The table below lists interlayer binding energy, minimum direct gap and layer spacing for 7 sheets that contain gallium, all calculated with r2SCAN+D3(BJ) in GPAW 26.7.0.

| crystal | form | binding energy of the two layers (J/m²) | minimum direct gap (eV) | layer spacing (Å) |
|---|---|---|---|---|
| GaInSe2 | turned 180°, Se over Se | 0.16 | 1.74 | 8.953 |
| GaInTe2 | parallel, Te over a hollow | 0.23 | 1.33 | 8.742 |
| GaInTeSe | turned 180°, Te over a hollow | 0.24 | 1.49 | 8.447 |
| Ga2TeSe | parallel, Te over a hollow | 0.25 | 1.44 | 8.249 |
| GaSe | turned 180°, Se over a hollow | 0.25 | 2.09 | 8.024 |
| GaInSeS | turned 180°, Se over In | 0.25 | 1.75 | 8.152 |
| GaS | parallel, S over Ga | 0.25 | 2.77 | 7.790 |

There is a clear tendency in the table for a higher interlayer binding energy to come with a smaller layer spacing. Averaged over the 4 crystals that contain indium, the layer spacing is 8.573 Å, compared with 8.021 Å for the rest.